Crystals of space group P3m1: mean nearest-neighbour distance and band gap

8 crystals of space group P3m1 with their mean nearest-neighbour distance and band gap, calculated with LDA in SIESTA 5.4.2.

```
crystal     mean nearest-neighbour distance (Å)  band gap (eV)
MoSnSe4                                   2.627          0.000
Hg6SeS5                                   2.530          0.000
TaNbBr2N2                                 2.234          0.000
AlGa3SbAs3                                2.473          0.000
ZrPbCO                                    2.160          0.204
W2MoS6                                    2.393          0.725
GaB2N3                                    1.617          2.351
AlGa5N6                                   1.919          2.447
```

3 crystals contain gallium. Their mean band gap is 1.599 eV, that of the others 0.186 eV. Crystals with a larger mean nearest-neighbour distance mostly have a smaller band gap. Against the trend, W2MoS6 has a larger mean nearest-neighbour distance than TaNbBr2N2, 2.393 Å against 2.234 Å, while its band gap of 0.725 eV is larger than the 0.000 eV of TaNbBr2N2.